# Results for crystals of three elements: effective electron mass and band gap

Calculations with PBEsol in CP2K were carried out for 6 crystals of three elements, and the resulting effective electron mass and band gap are collected below. Structures relaxed previously with PBE were used for these calculations.

```
crystal	structure	electron mass (mₑ)	band gap (eV)
NbAlO4	P2_1	2.49	2.5
Ta2ZnO6	P4_2/mnm	0.92	2.7
Si2GeO6	C222	0.53	4.3
HfZnO3	Cm	0.36	2.4
Al5Sb4As	Imm2	0.11	0.8
Al4SbAs3	Cm	0.11	0.9
```

- Crystals with a larger band gap tend to have a larger effective electron mass as well, though not without exceptions.
- The tendency does not hold for Si2GeO6 compared with NbAlO4. With band gap values of 4.3 eV and 2.5 eV, their effective electron masses are 0.53 mₑ and 2.49 mₑ, so the effective electron mass of Si2GeO6 is smaller.
- Of the crystals listed, Si2GeO6 has the largest band gap, at 4.3 eV, and Al5Sb4As the smallest, at 0.8 eV.
- Averaged over the 3 crystals that contain aluminium, the band gap is 1.4 eV. For the remaining crystals the average is 3.1 eV.